## Yttrium-doped crystals: substitution energy, density of states near the Fermi level and change in volume per atom

For 15 yttrium-doped crystals, the table gives the substitution energy, density of states near the Fermi level and change in volume per atom as calculated in VASP at the r2SCAN level.

| crystal | crystal structure | defect | substitution energy (eV) | DOS within 0.4 eV of the Fermi level (states/eV per atom) | change in volume (%) |
|---|---|---|---|---|---|
| LuH2 | fluorite | Y-doped, cell of 24 atoms | -0.112 | 0.187 | 1.5 |
| SrCu4As2 | R-3m | Y-doped, cell of 28 atoms | -0.102 | 0.200 | -2.5 |
| SrAg2Si2 | I4/mmm | Y-doped, cell of 25 atoms | -0.497 | 0.283 | -1.9 |
| HfNb3C4 | R-3m | Y-doped, cell of 32 atoms | 1.582 | 0.315 | 1.4 |
| SrAl4 | I4/mmm | Y-doped, cell of 25 atoms | 0.224 | 0.320 | -2.2 |
| HfPt3 | P6_3/mmc | Y-doped, cell of 32 atoms | 0.333 | 0.339 | 0.8 |
| LaPd2Sb2 | P4/nmm | Y-doped, cell of 30 atoms | 0.987 | 0.382 | -0.6 |
| SrPd2As2 | I4/mmm | Y-doped, cell of 25 atoms | -0.064 | 0.382 | -1.4 |
| ZrNbO4 | P-4m2 | Y-doped, cell of 24 atoms | -1.510 | 0.388 | 1.7 |
| SrPd2Ge2 | I4/mmm | Y-doped, cell of 25 atoms | -0.328 | 0.517 | -2.0 |
| LaSn3 | Cu3Au type | Y-doped, cell of 32 atoms | 0.603 | 0.530 | -0.8 |
| SrPt2 | cubic Laves | Y-doped, cell of 24 atoms | -0.539 | 0.550 | -0.8 |
| ZrMo2 | cubic Laves | Y-doped, cell of 24 atoms | 0.921 | 0.613 | 0.9 |
| LaAu | Cmcm | Y-doped, cell of 24 atoms | -0.021 | 0.746 | -1.2 |
| Ta | bcc | Y-doped, cell of 32 atoms | 2.006 | 1.264 | 1.3 |

Of all entries, Y-doped ZrNbO4 has the largest change in volume per atom (1.7 %) and Y-doped SrCu4As2 the smallest change in volume per atom (-2.5 %). The substitution energy does not follow the change in volume per atom in any clear way here. Averaged over the 6 crystals that contain strontium, the change in volume per atom is -1.8 %. For the rest it is 0.6 %.

All defects here are neutral, and their energies are for atoms exchanged with the pure elements.